### Table of crystals that contain arsenic with estimated Vickers hardness and band gap

The table holds 8 crystals that contain arsenic. It lists their estimated Vickers hardness and band gap. The unnamed code was used to compute these with PBE.

```
crystal,structure,estimated Vickers hardness (GPa),band gap (eV)
Ga2AsP,Cm,6.9,0.81
AlGa5As6,R3,6.0,0.39
GaAlAs2,R3m,6.1,0.68
AlInAs2,P-4m2,4.8,0.48
GaInAs2,Amm2,4.7,0.00
Ga3InSb2As2,Fmm2,4.5,0.00
Al4In2As5P,Cm,5.4,1.10
Ga3As2P,P3m1,6.7,0.52
```

Among the crystals here, 3 contain phosphorus. For these, the band gap averages 0.81 eV. For all others it averages 0.31 eV. Crystals with a higher estimated Vickers hardness mostly have a larger band gap as well. This is a tendency, not a strict rule. Compare Ga3As2P with Al4In2As5P. The estimated Vickers hardness is higher for Ga3As2P, at 6.7 GPa against 5.4 GPa. The band gap of Ga3As2P, 0.52 eV, is nevertheless smaller than that of Al4In2As5P, 1.10 eV.